We ran PET-OMat-S calculations in UPET 0.3.1 for 16 crystals of space group Im-3m, and the table shows the resulting Debye temperature, shear modulus, Poisson's ratio and mean nearest-neighbour distance.

```
crystal       elastic Debye temperature (K)  shear modulus (GPa)  Poisson's ratio  mean nearest-neighbour distance (Å)
Ti3Mo5                                171.4                 13.1             0.47                               2.7347
GaNi4Ge3                              169.5                 11.5             0.46                               2.5559
NiAu4                                 172.2                 27.4             0.39                               2.5088
V3Mo5                                 388.0                 71.7             0.36                               2.6806
Ta3Mo5                                322.2                 77.1             0.35                               2.7826
Ti4Ni7Ge6                             390.1                 58.1             0.33                               2.4834
Al7Pd3                                374.3                 41.3             0.33                               2.5717
HfV3Co4                               393.5                 69.3             0.33                               2.5748
AlGa3Co4                              419.1                 67.7             0.33                               2.4889
Zr4Ni7Ge6                             373.5                 60.5             0.33                               2.5444
TiAl3Ni4                              459.5                 61.8             0.32                               2.5284
Hf3VCo4                               313.6                 61.3             0.32                               2.6877
Cs4Cd3PbBr12                          143.5                  9.4             0.32                               3.0485
Sc4AlRu3                              394.7                 57.9             0.29                               2.8127
Al4RhRu3                              495.8                100.0             0.28                               2.6000
La4Al3FeO12                           622.3                117.0             0.23                               2.0589
```

- At the upper end of the Debye temperature range is La4Al3FeO12, with 622.3 K. At the lower end is Cs4Cd3PbBr12, with 143.5 K.
- Crystals with a higher Debye temperature tend to have a higher shear modulus as well, though not in every case.
- The trend does not hold for Sc4AlRu3 and Ta3Mo5. Sc4AlRu3 has a higher Debye temperature than Ta3Mo5 (394.7 K and 322.2 K). Its shear modulus of 57.9 GPa is still lower than the 77.1 GPa of Ta3Mo5.
- Grouping the rows helps here: the crystals that contain aluminium, 6 in all, have a mean Debye temperature of 460.9 K, and the others have a mean of 283.8 K.